## Crystals of space group C222 that contain gold: mean nearest-neighbour distance, formation energy, density of states near the Fermi level and lattice parameter c

The workflow computed mean nearest-neighbour distance, formation energy, density of states near the Fermi level and lattice parameter c for 8 crystals of space group C222 that contain gold. It used PBEsol as the method and SIESTA 5.4.2 as the program. The results are collected in the following table.

```
crystal  mean nearest-neighbour distance (Å)  formation energy (eV/atom)  DOS within 0.2 eV of the Fermi level (states/eV per atom)   c (Å)
AuBi8Sb                                3.041                      0.0911                                                       0.56  6.9890
AuSn8Sb                                2.918                     -0.0092                                                       0.48  6.7214
In8AuSb                                2.871                     -0.0435                                                       0.44  6.5117
In8CdAu                                2.866                     -0.0109                                                       0.45  6.3754
AuPtSn8                                2.819                     -0.1867                                                       0.39  6.5415
CuAuSn8                                2.797                     -0.0382                                                       0.42  6.4571
NiAuSn8                                2.732                     -0.0978                                                       0.40  6.4699
CoAuSn8                                2.704                     -0.0774                                                       0.40  6.4369
```

Crystals with a larger lattice parameter c mostly have a larger mean nearest-neighbour distance as well. Compare NiAuSn8 with In8CdAu. The lattice parameter c is 6.4699 Å for NiAuSn8 and 6.3754 Å for In8CdAu, so it is larger for NiAuSn8. The mean nearest-neighbour distance is 2.732 Å for NiAuSn8 and 2.866 Å for In8CdAu, which is smaller for NiAuSn8. The mean lattice parameter c is 6.7407 Å for the 3 crystals that contain antimony and 6.4562 Å for all others.